## Elastic constant C12, elastic constant C33 and elastic constant C13 of crystals of space group R-3m that contain sulfur

We ran r2SCAN calculations in the unnamed plane-wave code for 11 crystals of space group R-3m that contain sulfur, and the table gives their elastic constant C12, elastic constant C33 and elastic constant C13.

```
crystal   C12 (GPa)  C33 (GPa)  C13 (GPa)
BaHgS2           19       70.3      24.65
Mg3Sn2S2         26       85.5      28.34
ZrSn3S8          25       86.8      19.32
Sn2SeS3          23       94.7      20.46
InAgS2           56      105.6      53.54
KCrS2            31      107.7      33.01
CsCrS2           29      116.4      29.21
Ge2SeS3          33      128.0      26.33
Ir3Sn2S2         99      225.3      74.99
Ti2Ni3S2         90      275.2     103.39
Hf2Ni3S2         92      291.6     115.95
```

The elastic constant C13 and the elastic constant C12 tend to rise together: a higher elastic constant C13 usually comes with a higher elastic constant C12. The tendency does not hold for BaHgS2 and ZrSn3S8. The elastic constant C13 of BaHgS2 is higher, at 24.65 GPa against 19.32 GPa, but its elastic constant C12 is lower: 19 GPa against 25 GPa. No crystal here exceeds the elastic constant C13 of Hf2Ni3S2, which is 115.95 GPa, and none falls below that of ZrSn3S8, which is 19.32 GPa.